**Calculation of volume per atom, formation energy, density and minimum direct gap for crystals that contain tantalum**

The table lists the volume per atom, formation energy, density and minimum direct gap of 6 crystals that contain tantalum, as calculated at the PBEsol level with Quantum ESPRESSO 7.5.

\begin{tabular}{lrrrr}
\hline
crystal & volume per atom (Å³) & formation energy (eV/atom) & density (g/cm³) & minimum direct gap (eV) \\
\hline
TaTlPt (half-Heusler) & 20.3 & -0.061 & 15.83 & 1.04 \\
TaPbSbO6 (F-43m) & 13.7 & -1.920 & 8.18 & 2.81 \\
TaBiO4 (I4\_1/amd) & 15.6 & -2.134 & 8.06 & 3.30 \\
LiTa2HO6 (R3) & 10.9 & -2.289 & 7.09 & 3.71 \\
NaLiTa2O6 (P4/mmm) & 12.2 & -2.660 & 6.63 & 2.33 \\
TaAlO4 (I4\_1md) & 10.3 & -2.989 & 7.34 & 2.61 \\
\hline
\end{tabular}

Crystals with a larger volume per atom tend to have a higher formation energy as well. TaBiO4 goes against this: its volume per atom is larger than that of TaPbSbO6 (15.6 Å³ against 13.7 Å³), yet its formation energy is lower (−2.134 eV/atom against −1.920 eV/atom). Of all entries, TaTlPt has the largest volume per atom and TaAlO4 the smallest, with 20.3 Å³ and 10.3 Å³ respectively.

No conclusion on whether each of these crystals can be made is drawn from calculations of this kind. Some exist only on paper.